## Point defects in crystals that contain calcium, distance to the site's neighbours, density of states near the Fermi level and change in volume per atom

The table below holds the distance to the site's neighbours, density of states near the Fermi level and change in volume per atom for 6 point defects in crystals that contain calcium. All values are computed with PBEsol in SIESTA 5.4.2.

```
crystal	crystal structure	defect	mean distance to neighbours (Å)	DOS within 0.4 eV of the Fermi level (states/eV per atom)	change in volume (%)
CaLi2	cubic Laves	Na-doped, cell of 24 atoms	3.611	0.70	-0.854
CaPt2	cubic Laves	6.25% Au	2.727	0.58	0.816
Ca3Cu2Cl2O4	I4/mmm	25% P	2.229	0.33	16.709
CaCuO2	P4/mmm	25% Ag	2.063	0.19	3.831
Ca3ZnCu2O6	P2/m	16.7% N	1.790	0.34	4.550
Ba2CaOsO6	Fm-3m	8.33% N	1.750	0.35	0.594
```

The change in volume per atom is largest for Ca3Cu2Cl2O4 with 25% P, at 16.709 %, and smallest for Na-doped CaLi2, at −0.854 %. Most crystals with a higher density of states near the Fermi level come out with a smaller change in volume per atom. Compare CaPt2 with 6.25% Au with Ba2CaOsO6 with 8.33% N. With 0.58 states/eV per atom against 0.35 states/eV per atom, CaPt2 with 6.25% Au has a higher density of states near the Fermi level, yet its change in volume per atom of 0.816 % is larger than the 0.594 % of Ba2CaOsO6 with 8.33% N. Of the crystals in the table, 3 contain copper. Their mean change in volume per atom is 8.363 %, while the others average 0.185 %.